# Films that contain vanadium: calculated work function and maximum atomic spin moment

The table below lists the calculated work function and maximum atomic spin moment of 12 films that contain vanadium. All values were obtained with PBEsol in SIESTA 5.4.2. The crystal structures used here had been relaxed beforehand with a different method, PBE.

```
crystal	crystal structure	film	work function (eV)	max. spin moment of an atom (μB)
V4GaS8(001)	F-43m	9.8 Å	5.08	1.4
VNi2(010)	Immm	3.6 Å	4.24	1.4
VCrBC(110)	–	8 Å, Cr at the surface	4.85	0.0
TiVO4(010)	Cmmm	6.6 Å	5.23	1.0
TiV3O8(001)	Immm	9.8 Å	5.41	1.4
VAu4(110)	I4/m	9.2 Å	4.91	2.4
NbVO4(100)	I-4m2	5.8 Å	3.93	1.5
Ta3V2W5(100)	–	8 Å, V at the surface	3.15	1.5
VO2(100)	P4_2/mnm	4.6 Å	5.38	1.0
VPt3(111)	Cu3Au type	9.1 Å	5.36	1.3
Zr2VN3(10-10)	–	8 Å, V at the surface	3.15	1.0
VFeCoSi(110)	F-43m	4.0 Å	4.47	0.4
```

The work function of VCrBC(110) (4.85 eV) is close to that of VAu4(110) (4.91 eV), whereas their maximum atomic spin moment is clearly different (0.0 μB and 2.4 μB). The data give no clear sign that the maximum atomic spin moment depends on the work function in this set.